Crystals that contain scandium: maximum atomic spin moments

We calculated the maximum atomic spin moments for 10 crystals that contain scandium using LAK in VASP 6.6.1, and the results are gathered in the table. The geometries used here come from an earlier relaxation with PBEsol, not with the method that produced the tabulated values. The mean atomic mass in the table is taken from the formula, not from the calculations.

| crystal | max. spin moment of an atom (μB) | mean atomic mass (u) |
|---|---|---|
| SrCaScReO6 (F-43m) | 0.00 | 45.5 |
| Sc2TiBiO6 (R3) | 0.37 | 44.3 |
| ScTiAl2O6 (R3) | 0.87 | 24.3 |
| Ce2YScO6 (P3m1) | 0.99 | 51.0 |
| LaScNiO4 (I4mm) | 1.60 | 43.8 |
| LuScNiO4 (I4mm) | 1.60 | 48.9 |
| ScMn2InO6 (P-3m1) | 3.74 | 36.6 |
| LuScMn2O6 (P-3m1) | 3.74 | 42.6 |
| LaScMn2O6 (P-3m1) | 3.75 | 39.0 |
| ScFe2BiO6 (R3) | 4.01 | 46.2 |

The maximum atomic spin moment spans a range from 0.00 μB for SrCaScReO6 up to 4.01 μB for ScFe2BiO6, which mark the smallest and largest values in the set. There is no clear trend linking the maximum atomic spin moment to the mean atomic mass in this set.

Calculations of this kind do not tell whether all of these crystals can be made, and some of them exist only on paper.